Calculated band gaps are given here for 12 crystals of four elements. The method is HSE03, and the program is VASP. Relaxation of the structures was done separately, with PBE. The mean atomic mass is taken from the formula, not from the calculations.

```
crystal     structure  mean atomic mass (u)  band gap (eV)
NaLiB2O4          I-4                 14.44           8.39
Mg3TeSeS         P3m1                 51.92           2.06
SrCaMg2H8       P-3m1                 15.36           3.25
Sr2TiRuO6        I4/m                 42.02           0.00
MnZnSO           P3m1                 42.09           1.50
SrMg2FeH8       P-3m1                 16.68           3.58
CdW6SnSe6         P-6                129.14           0.00
HfSi2SnO8       I-4m2                 40.11           4.10
LaYCr2O6           R3                 42.78           4.14
CdHgTeSe          R3m                129.89           0.00
Mg2HgTe2Se      I-4m2                 97.23           1.29
GaInAsP          Pmm2                 72.61           0.70
```

The band gap and the mean atomic mass tend to move in opposite directions in this table. Compare Mg3TeSeS with Sr2TiRuO6. The band gap of Mg3TeSeS is larger: 2.06 eV against 0.00 eV. The mean atomic mass of Mg3TeSeS is higher: 51.92 u against 42.02 u.